Computed formation energy, density and mean nearest-neighbour distance for crystals of space group P6/mmm

The table below lists the formation energy, density and mean nearest-neighbour distance of 12 crystals of space group P6/mmm, calculated with PBEsol in Quantum ESPRESSO. The mean atomic mass column needs no calculation of the crystal. The formula fixes it.

```
crystal      mean atomic mass (u)  formation energy (eV/atom)  density (g/cm³)  mean nearest-neighbour distance (Å)
La2O3                        65.2                       −3.23              4.9                                 2.44
NbCo6Si6                     47.3                       −0.62              6.9                                 2.34
ScCo3B2                      40.6                       −0.59              6.8                                 2.15
LaRu3SiGe                    90.5                       −0.54              9.0                                 2.56
La2Pt3Ru3B4                 100.8                       −0.52             12.2                                 2.30
MgGa6Ir6                    122.8                       −0.27             13.1                                 2.55
BaSrGa10                     76.8                       −0.27              6.1                                 2.81
TiP2                         36.6                       −0.21              4.3                                 2.50
CaHfAu10                    182.4                       −0.16             15.6                                 2.79
AlB2                         16.2                       −0.07              3.2                                 1.95
ZnN2                         31.1                        0.28              4.0                                 1.55
CdCo                         85.7                        0.33              8.6                                 2.58
```

In most cases a crystal with a larger mean nearest-neighbour distance than another also has a higher mean atomic mass. An exception is BaSrGa10: its mean nearest-neighbour distance is larger than that of MgGa6Ir6 (2.81 Å against 2.55 Å), yet its mean atomic mass is lower (76.8 u against 122.8 u). Likewise, TiP2 has a larger mean nearest-neighbour distance than La2Pt3Ru3B4 (2.50 Å and 2.30 Å), while its mean atomic mass is lower (36.6 u and 100.8 u). Among these crystals, ZnN2 has the smallest mean nearest-neighbour distance (1.55 Å) and BaSrGa10 the largest (2.81 Å).